### Band gap, volume per atom and density of crystals that contain oxygen

For 8 crystals that contain oxygen, the band gap, volume per atom and density were calculated with r2SCAN using the unnamed code, and the results are collected in the table below. Unlike the other columns, the mean atomic mass is taken from the formula rather than from the calculations.

```
crystal    structure  mean atomic mass (u)  band gap (eV)  volume per atom (Å³)  density (g/cm³)
Li2VO2F         C2/m                 19.30          0.000                 8.275              3.9
SrSc2NbO6        R32                 36.64          0.000                12.749              4.8
La4O           Pm-3m                114.33          0.000                28.161              6.7
LaScTa2O8         Cm                 56.15          3.895                13.395              7.0
In2O3          P-3m1                 55.53          1.299                12.350              7.5
W18O49          P2/m                 61.09          0.000                13.161              7.7
BaSn2PbO6     P4/mmm                 67.79          1.918                13.819              8.1
ZrHf3O8         Amm2                 62.89          4.989                11.145              9.4
```

On balance, a larger band gap goes with a higher density in this set. LaScTa2O8 and W18O49 illustrate an exception: the band gap of LaScTa2O8 (3.895 eV) is larger than that of W18O49 (0.000 eV), but the density of LaScTa2O8 (7.0 g/cm³) is lower than that of W18O49 (7.7 g/cm³).